## Computed mean nearest-neighbour distance, surface energy and band gap across films that contain aluminium

Here you will find 14 films that contain aluminium together with their mean nearest-neighbour distance, surface energy and band gap. Every value comes from an r2SCAN+D4 calculation run in the unnamed plane-wave code.

```
crystal          crystal structure    film  mean nearest-neighbour distance (Å)  surface energy (J/m²)  band gap (eV)
Al2BN3(100)                 Cmc2_1   4.5 Å                               1.6793                  3.181           2.23
Ga3AlN4(010)                  C2/m   4.5 Å                               2.0200                  2.981           0.00
AlN(11-20)                wurtzite   7.8 Å                               1.8320                  2.728           3.33
Li3Al2GaO6(010)               C2/m  12.8 Å                               1.9043                  2.386           4.16
InAlN2(11-20)                 R-3m   7.7 Å                               2.0405                  2.370           0.00
Al2Ga2SiO8(001)               C2/m  14.9 Å                               1.7731                  1.933           2.42
LaAlO3(11-20)                 R-3c   5.4 Å                               1.9389                  1.539           4.16
Al3Cu2(11-20)                P-3m1   8.2 Å                               2.4632                  1.281           0.00
Sr3Al2O6(101)               I4/mmm   7.4 Å                               2.0121                  1.150           2.97
AlP(10-10)                wurtzite  13.4 Å                               2.3258                  1.033           2.08
GaAlP2(11-20)                 P3m1  11.7 Å                               2.3274                  1.007           1.85
AlGaAsP(010)                    Cm  17.7 Å                               2.3687                  1.005           1.32
AlGaIn2P4(010)                  Cm  10.1 Å                               2.3902                  0.925           1.38
GaAlAs2(11-20)                P3m1   4.0 Å                               2.3866                  0.709           2.21
```

As a rule of thumb for this set, the larger the mean nearest-neighbour distance, the lower the surface energy, with some exceptions. An example that goes the other way: the mean nearest-neighbour distance of Ga3AlN4(010) (2.0200 Å) is larger than that of Al2Ga2SiO8(001) (1.7731 Å), and still Ga3AlN4(010) has a higher surface energy, 2.981 J/m² compared with 1.933 J/m². For InAlN2(11-20) and Sr3Al2O6(101) the mean nearest-neighbour distance is almost the same (2.0405 Å versus 2.0121 Å), yet the surface energy of InAlN2(11-20) is 2.370 J/m² and that of Sr3Al2O6(101) is 1.150 J/m².